The table lists the formation energy and mean nearest-neighbour distance of 14 crystals that contain iridium, which we calculate with PBEsol in VASP 6.6.1.

| crystal | structure | formation energy (eV/atom) | mean nearest-neighbour distance (Å) |
|---|---|---|---|
| Cu5Ir | R-3m | 0.429 | 2.378 |
| PtIr | CsCl type | 0.421 | 2.682 |
| CuIr | R-3m | 0.108 | 2.614 |
| Co2NiIr | P2_1/m | 0.039 | 2.456 |
| CoIrGe2 | P2_1 | −0.241 | 2.381 |
| Al6Ir | I4/mmm | −0.262 | 2.732 |
| MgGa6Ir6 | P6/mmm | −0.272 | 2.548 |
| PdPtIrSi3 | P4mm | −0.325 | 2.596 |
| CoPt2IrSi8 | R3m | −0.548 | 2.378 |
| Y2MgAlIr2 | Pmma | −0.654 | 2.754 |
| Sc2Ir | I4/mcm | −0.758 | 2.754 |
| ThIr2 | cubic Laves | −0.810 | 2.850 |
| Ti3Ir3Si2Ge | P-6 | −0.941 | 2.486 |
| NbRhIr2O8 | Imm2 | −1.388 | 1.966 |

The formation energy does not follow the mean nearest-neighbour distance in any clear way across these crystals. Close values of the mean nearest-neighbour distance (2.456 Å for Co2NiIr, 2.486 Å for Ti3Ir3Si2Ge) do not bring close values of the formation energy, which are 0.039 eV/atom and −0.941 eV/atom. ThIr2 has the largest mean nearest-neighbour distance in the table (2.850 Å), and NbRhIr2O8 has the smallest mean nearest-neighbour distance (1.966 Å).